## Outward shift of the neighbours and defect formation energy for a set of nitrogen vacancies in crystals that contain nitrogen

Listed here are 9 nitrogen vacancies in crystals that contain nitrogen together with their outward shift of the neighbours and defect formation energy, each obtained from a PET-OMat-S+D3(BJ) calculation in UPET.

```
crystal     crystal structure                                               defect  mean outward shift of neighbours (Å)  defect formation energy (eV)
ZrBrN                    Pmmn                          N vacancy, cell of 23 atoms                                  0.05                         3.648
Si3Ge2SnN8                 Pm            N vacancy (site 5 of 8), cell of 27 atoms                                 −0.06                         2.699
AlBN2                    P3m1            N vacancy (next to 1 B), cell of 35 atoms                                  0.26                         3.649
Si2GeN4                    Pm            N vacancy (site 1 of 8), cell of 27 atoms                                 −0.05                         3.939
MgGeN2                   P3m1  N vacancy (next to 1 Ge and 3 Mg), cell of 35 atoms                                  0.00                         1.329
Si3N4                  P6_3/m            N vacancy (site 1 of 2), cell of 41 atoms                                 −0.06                         2.640
ScAlN2                 P4/mmm  N vacancy (next to 2 Al and 4 Sc), cell of 31 atoms                                  0.03                         3.865
Ge3Sn3N8                   Pm            N vacancy (site 5 of 8), cell of 27 atoms                                 −0.05                         2.321
Al2InN3                Cmc2_1  N vacancy (next to 3 Al and 1 In), cell of 23 atoms                                 −0.02                         3.866
```

The defect formation energy is highest for the N vacancy in Si2GeN4 and lowest for the N vacancy in MgGeN2, with values of 3.939 eV and 1.329 eV. For the crystals listed, the defect formation energy and the outward shift of the neighbours appear to be unrelated in any clear way. The 3 crystals that contain aluminium have a mean defect formation energy of 3.793 eV, and the others one of 2.763 eV. The energies listed are for neutral defects, where atoms are exchanged with the pure elements.